# Table of Debye temperature and minimum optical phonon frequency for crystals that contain aluminium

This table gives Debye temperature and minimum optical phonon frequency for 15 crystals that contain aluminium. None of these values are measured. They come from PET-OMAD-S calculations carried out in UPET 0.3.1.

| crystal | elastic Debye temperature (K) | min. optical phonon at Γ (cm⁻¹) |
|---|---|---|
| Al2CdTe4 (I-4) | 195.9 | 50.67 |
| AlGaInAs3 (Imm2) | 283.5 | 53.85 |
| Zr4AlCd (P-6m2) | 291.1 | 63.64 |
| AlGa2As3 (P3m1) | 325.6 | 52.66 |
| Al3InBAs5 (R3m) | 332.8 | 34.95 |
| AlGa4As2P3 (Cm) | 371.6 | 67.32 |
| SrAl2 (cubic Laves) | 374.6 | 127.20 |
| Al2Pd (antifluorite) | 379.9 | 244.65 |
| TiAlMo2 (P4/mmm) | 391.6 | 152.18 |
| Al3AsPN (P3m1) | 434.8 | 67.76 |
| Ti2Al2RhRu3 (P4/mmm) | 481.9 | 89.13 |
| TiAl (P4/mmm) | 522.5 | 267.61 |
| Al3GaPN3 (P3m1) | 632.9 | 109.87 |
| Y2Sc3AlN6 (Cm) | 716.8 | 76.75 |
| MgAl4GeN6 (Cm) | 790.0 | 199.67 |

Crystals with a higher minimum optical phonon frequency mostly have a higher Debye temperature as well, though this is a tendency and not a strict rule. Al2Pd and Y2Sc3AlN6 go against this trend. Al2Pd has the higher minimum optical phonon frequency of the two (244.65 cm⁻¹ against 76.75 cm⁻¹), yet its Debye temperature (379.9 K) is lower than that of Y2Sc3AlN6 (716.8 K). AlGaInAs3 and Al3InBAs5 do not follow the tendency either. Although the minimum optical phonon frequency of AlGaInAs3 is higher (53.85 cm⁻¹ versus 34.95 cm⁻¹), AlGaInAs3 has a Debye temperature that is lower than that of Al3InBAs5, 283.5 K versus 332.8 K. Of all the crystals listed, MgAl4GeN6 has the highest Debye temperature, at 790.0 K. The lowest value belongs to Al2CdTe4, at 195.9 K. The 4 crystals that contain nitrogen have a mean Debye temperature of 643.6 K, compared with 359.2 K for the others.